# A table of mean nearest-neighbour distance, Fermi velocity and formation energy for crystals that contain nickel

All the values in the table below come from calculations, not measurements: PBE in VASP 6.6.1 was used to work out the mean nearest-neighbour distance, Fermi velocity and formation energy of 7 crystals that contain nickel.

| crystal | structure | mean nearest-neighbour distance (Å) | mean Fermi velocity (×10⁵ m/s) | formation energy (eV/atom) |
|---|---|---|---|---|
| NiPdBi2 | P-3m1 | 2.76 | 6.46 | -0.16 |
| FeNiPtMo | P4mm | 2.60 | 3.16 | -0.12 |
| TiNi | R-3m | 2.59 | 2.50 | -0.11 |
| FeNiPdRh | Pmmm | 2.62 | 3.61 | -0.04 |
| FeCo2Ni | Cmmm | 2.49 | 2.86 | 0.01 |
| FeCoNi2 | F-43m | 2.44 | 2.16 | 0.03 |
| Ni3Pd | P-6m2 | 2.50 | 1.87 | 0.09 |

As a rule, crystals with a higher Fermi velocity have a lower formation energy, though there are exceptions. Compared with FeNiPtMo, FeNiPdRh has the higher Fermi velocity (3.61 ×10⁵ m/s against 3.16 ×10⁵ m/s), yet its formation energy of -0.04 eV/atom is higher than the -0.12 eV/atom of FeNiPtMo. The highest formation energy in this table is that of Ni3Pd, 0.09 eV/atom, while the lowest is that of NiPdBi2, -0.16 eV/atom.